# Densities of states near the Fermi level computed for a set of crystals of space group P3m1

The values of densities of states near the Fermi level shown here for 11 crystals of space group P3m1 were obtained from calculations with PBEsol, run in SIESTA 5.4.2. Structural relaxation was carried out in advance with rev-vdW-DF2, and the values were calculated for those structures. The mean atomic mass is not a result of the calculations, but follows directly from the chemical formula.

| crystal | DOS within 0.2 eV of the Fermi level (states/eV per atom) | mean atomic mass (u) |
|---|---|---|
| PtReSe4 | 0.533 | 116.20 |
| CuBiS2 | 0.523 | 84.16 |
| MnGa2GeTe5 | 0.445 | 100.56 |
| HgBiS2 | 0.418 | 118.42 |
| HfMoTe2S2 | 0.409 | 98.96 |
| MnIn2GeTe5 | 0.391 | 110.58 |
| GaInGe2Te5 | 0.321 | 107.53 |
| GaGe2SbTe5 | 0.290 | 108.30 |
| GaGe2BiSe5 | 0.282 | 90.98 |
| Lu2AlAuSe5 | 0.155 | 107.64 |
| Y2AlAuSe5 | 0.135 | 88.51 |

In density of states near the Fermi level, the table spans from Y2AlAuSe5, at 0.135 states/eV per atom, up to PtReSe4, at 0.533 states/eV per atom. Within this set, there is no evident tendency linking mean atomic mass with density of states near the Fermi level. For GaInGe2Te5 and Lu2AlAuSe5, the mean atomic mass is nearly equal (107.53 u against 107.64 u), whereas the density of states near the Fermi level differs markedly (0.321 states/eV per atom against 0.155 states/eV per atom).